For 6 crystals that contain oxygen, the minimum direct gap, mean nearest-neighbour distance and formation energy were computed with r2SCAN+D3(BJ)-ATM, using the unnamed code. The results are given in the table. A word of caution: calculations like these cannot show whether all of these crystals can be made, and a few of them exist only on paper.

```
crystal    structure  minimum direct gap (eV)  mean nearest-neighbour distance (Å)  formation energy (eV/atom)
ScAlO3          R-3c                      4.5                               1.9070                     -3.5239
LaAlO3          R-3c                      4.4                               2.0234                     -3.6656
La2ScInO6     P2_1/c                      4.4                               2.1693                     -3.3573
Ba2NbGaO6     P4/mmm                      1.5                               2.1396                     -2.9449
H3C4S2NO         P-1                      1.4                               1.2939                     -0.2046
H3Se2C4NO        P-1                      0.9                               1.3201                     -0.1004
```

Looking at the formation energy column, the largest value is -0.1004 eV/atom for H3Se2C4NO and the smallest is -3.6656 eV/atom for LaAlO3. The formation energy and the minimum direct gap tend to move in opposite directions here: a higher formation energy usually comes with a smaller minimum direct gap. Compare ScAlO3 with LaAlO3. Although ScAlO3 has the higher formation energy (-3.5239 eV/atom versus -3.6656 eV/atom), its minimum direct gap of 4.5 eV is larger than the 4.4 eV of LaAlO3.